**Worked example: the net spin moment per atom and Fermi velocity of crystals that contain cobalt**

The following table gives calculated values for the net spin moment per atom and Fermi velocity of 15 crystals that contain cobalt. The calculations were carried out in CP2K with PBE. All structures had been relaxed beforehand, using PBEsol.

| crystal | structure | net moment per atom (μB) | mean Fermi velocity (×10⁵ m/s) |
|---|---|---|---|
| CrCoTe2 | P-3m1 | 1.24 | 4.115 |
| CoSi | Pmmn | 0.20 | 2.856 |
| CoCu3 | Cmmm | 0.35 | 3.464 |
| Fe2Co | Fmmm | 2.28 | 4.249 |
| Co2Ru | P-3m1 | 0.99 | 3.335 |
| Co2TeO | P3m1 | 0.69 | 2.058 |
| Co2Ru | CdI2 type | 1.00 | 3.439 |
| CoCu3 | P-6m2 | 0.40 | 4.747 |
| CoRhRu | P3m1 | 0.52 | 3.960 |
| AlCo3 | P-6m2 | 1.03 | 3.106 |
| CdCo | WC type | 0.81 | 2.688 |
| MnFe2Co | Immm | 2.03 | 3.087 |
| CoCu | R-3m | 0.81 | 3.883 |
| CoPt | NiAs type | 1.12 | 3.751 |
| MnGa2Co | P4/mmm | 0.58 | 4.485 |

The Fermi velocity does not follow the net spin moment per atom in any clear way here. Of the crystals in the table, 3 contain copper. Their mean net spin moment per atom is 0.52 μB, whereas the remaining crystals have a mean of 1.04 μB. The net spin moment per atom ranges from 0.20 μB for CoSi to 2.28 μB for Fe2Co.